## Calculated surface energy and work function of films that contain tantalum

This table reports calculated surface energy and work function for 19 films that contain tantalum. The calculations were made with PBE in VASP 6.6.1.

```
crystal	crystal structure	film	surface energy (J/m²)	work function (eV)
TiTaC2(11-20)	R-3m	7.8 Å	3.46	3.9
TaNbP4(010)	Cm	9.9 Å	1.85	4.5
Ta2WCN2(010)	Amm2	13.8 Å	3.19	4.4
TaVC2(11-20)	R-3m	9.2 Å	3.11	4.1
HfTaNb2C3(11-20)	R3m	4.8 Å	2.98	3.6
TaNbBi2(010)	Imm2	7.8 Å	0.27	3.9
Ta4InTe4Se4(001)	F-43m	16.8 Å	0.17	4.6
Ti2TaC3(010)	Immm	6.6 Å	1.57	3.8
Ta2Ga3(100)	P4/m	16.0 Å	1.47	4.2
TaTe4(100)	P4/mcc	19.8 Å	0.10	4.7
TaNbVC3(010)	Imm2	6.6 Å	1.37	3.7
LiZrTa(10-10)	P6_3/mmc	4.1 Å	1.28	3.0
Ta3Si4Ge2(001)	C2	13.3 Å	1.97	4.3
TaCo2(10-10)	P6_3/mmc	4.1 Å	2.75	4.1
TaNb2N3(10-10)	R32	5.9 Å	2.88	4.1
TaW(010)	Cmmm	4.6 Å	2.74	4.7
TaIrSi2(010)	Pmn2_1	11.2 Å	1.68	4.3
TaNb3AsP3(010)	Cm	5.0 Å	2.52	4.6
TiTa3NbC5(010)	Imm2	6.7 Å	1.52	3.5
```

The surface energy is highest for TiTaC2(11-20) and lowest for TaTe4(100), with values of 3.46 J/m² and 0.10 J/m². Across this set, the surface energy gives no reliable indication of the work function.